Films that contain oxygen: calculated surface energy, mean nearest-neighbour distance and minimum direct gap

In this example we computed the surface energy, mean nearest-neighbour distance and minimum direct gap of 13 films that contain oxygen. Every calculation used PW91 and was run in SIESTA.

| crystal | crystal structure | film | surface energy (J/m²) | mean nearest-neighbour distance (Å) | minimum direct gap (eV) |
|---|---|---|---|---|---|
| BaO2(001) | I4/mmm | 13.8 Å | 0.3 | 1.9114 | 2.5 |
| GeO2(0001) | P3_121 | 11.5 Å | 0.6 | 1.7776 | 3.3 |
| YTaO4(010) | P2/c | 10.8 Å | 0.7 | 1.9692 | 4.2 |
| TaInO4(010) | P2/c | 5.8 Å | 0.7 | 1.9511 | 2.7 |
| Al2O3(100) | C2/m | 11.6 Å | 0.8 | 1.8050 | 4.4 |
| MgO(001) | rock salt | 8.4 Å | 1.0 | 2.1266 | 3.8 |
| ZnO(10-10) | wurtzite | 11.4 Å | 1.1 | 1.9500 | 1.1 |
| SnO2(100) | rutile | 7.2 Å | 1.1 | 2.0777 | 1.3 |
| Au2O3(010) | Fdd2 | 13.0 Å | 1.2 | 2.0135 | 0.2 |
| ZrSiO4(110) | F-43m | 8.8 Å | 1.4 | 1.6911 | 1.1 |
| TiO2(001) | P4_2/mnm | 4.4 Å | 2.0 | 1.8812 | 1.4 |
| MgZnO2(11-20) | R-3m | 7.5 Å | 2.0 | 2.0647 | 0.9 |
| Mg2ZnO3(001) | Immm | 4.5 Å | 2.4 | 2.1028 | 0.4 |

The minimum direct gap was largest for Al2O3(100) at 4.4 eV and smallest for Au2O3(010) at 0.2 eV. When we sorted the crystals by minimum direct gap, the surface energy mostly went the other way: where the minimum direct gap was larger, the surface energy was usually lower. Not all crystals followed this. Compared with BaO2(001), Al2O3(100) had a larger minimum direct gap, 4.4 eV against 2.5 eV, and still a higher surface energy, 0.8 J/m² against 0.3 J/m².